We calculate the minimum direct gap, volume per atom and minimum optical phonon frequency of 8 crystals of space group I4_1/amd that contain oxygen. We use PBEsol and run the calculations in Quantum ESPRESSO 7.5. The table below shows the results. The column of mean atomic mass needs no calculation. The formula determines it.

```
crystal  minimum direct gap (eV)  volume per atom (Å³)  min. optical phonon at Γ (cm⁻¹)  mean atomic mass (u)
LiAlO2                       6.2                  7.82                           186.47                  16.5
ScAgO2                       2.0                 12.21                           -27.64                  46.2
SrCrO4                       2.4                 15.24                            58.09                  33.9
CrCdO4                       2.1                 12.92                            37.31                  38.1
MgCrO4                       2.0                 11.23                            65.23                  23.4
CaWO4                        4.4                 14.89                            68.65                  48.0
HfO2                         4.8                 13.92                           116.85                  70.2
LiScO2                       3.9                  9.97                           149.99                  21.0
```

- The minimum optical phonon frequency and the minimum direct gap tend to rise together. A higher minimum optical phonon frequency usually goes with a larger minimum direct gap.
- An exception is MgCrO4 against CrCdO4: MgCrO4 has the higher minimum optical phonon frequency of the two (65.23 cm⁻¹ against 37.31 cm⁻¹), yet its minimum direct gap of 2.0 eV is smaller than that of CrCdO4 (2.1 eV).
- At the top of the minimum optical phonon frequency scale stands LiAlO2, with 186.47 cm⁻¹. At the bottom stands ScAgO2, with -27.64 cm⁻¹.

Negative phonon frequencies in the table signal imaginary modes. An imaginary mode shows that this form of the structure is not stable.